## Calculated mean nearest-neighbour distance and surface energy of films with (110) faces

For 13 films with (110) faces we collect here the mean nearest-neighbour distance and surface energy, obtained from calculations with SevenNet-0 in SevenNet.

```
crystal       crystal structure    film  mean nearest-neighbour distance (Å)  surface energy (J/m²)
AuSn4(110)                 Ccce   8.6 Å                               2.8384                  0.220
Li(110)                     bcc  14.6 Å                               2.8965                  0.269
In4Au(110)                 Ccce  11.4 Å                               2.8205                  0.354
InAs(110)           zinc blende  10.9 Å                               2.6638                  0.395
Li2GaAu(110)              F-43m   8.7 Å                               2.6307                  0.555
GaP(110)            zinc blende   9.7 Å                               2.3539                  0.691
Al(110)                     fcc   9.9 Å                               2.7801                  0.711
NiSi2(110)             fluorite   5.8 Å                               2.3060                  0.872
Cu(110)                     fcc   8.9 Å                               2.5033                  1.573
FeCo(110)             CsCl type   8.0 Å                               2.4282                  1.956
AlCo(110)             CsCl type  10.0 Å                               2.4251                  2.016
Co(110)                     fcc   8.6 Å                               2.4459                  2.248
CrB4(110)                  Immm   9.6 Å                               1.7791                  2.366
```

The mean nearest-neighbour distance spans a range from 1.7791 Å for CrB4(110) to 2.8965 Å for Li(110). The mean nearest-neighbour distance and the surface energy broadly run against each other: where the mean nearest-neighbour distance is larger, the surface energy is usually lower.

One exception is Co(110): its mean nearest-neighbour distance of 2.4459 Å is larger than that of NiSi2(110) (2.3060 Å), but its surface energy, 2.248 J/m², is higher than the 0.872 J/m² of NiSi2(110). The same kind of deviation appears for Cu(110) relative to GaP(110). Here Cu(110) has the larger mean nearest-neighbour distance, 2.5033 Å against 2.3539 Å, and yet a surface energy of 1.573 J/m², which is higher than the value of 0.691 J/m² for GaP(110).